The band gap, electron affinity and surface energy relative to the bulk and H2 given below for 6 films with (11-20) faces that contain germanium come from calculations with PBE in Quantum ESPRESSO.

| crystal | crystal structure | film | band gap (eV) | electron affinity (eV) | surface energy against bulk and H2 (J/m²) |
|---|---|---|---|---|---|
| Si2Ge(11-20) | P3m1 | 5.9 Å, H-capped | 1.5 | 3.3 | 0.15 |
| Si3Ge(11-20) | P3m1 | 7.8 Å, H-capped | 1.7 | 3.2 | 0.15 |
| SiGeSn2(11-20) | P3m1 | 4.3 Å, H-capped | 2.2 | 3.2 | 0.19 |
| SiGe(11-20) | R-3m | 6.0 Å, H-capped | 1.4 | 3.3 | 0.19 |
| Si2GeSn(11-20) | P3m1 | 6.2 Å, H-capped | 2.0 | 3.1 | 0.17 |
| Ge3Sn(11-20) | P3m1 | 4.2 Å, H-capped | 2.4 | 2.9 | 0.31 |

As a rule, though not in every case, the crystals with a larger band gap are those with a smaller electron affinity. A counterexample is SiGeSn2(11-20), whose band gap (2.2 eV) is larger than that of Si2GeSn(11-20) (2.0 eV) but whose electron affinity (3.2 eV) is larger than the value for Si2GeSn(11-20) (3.1 eV). The band gap is largest for Ge3Sn(11-20) (2.4 eV) and smallest for SiGe(11-20) (1.4 eV).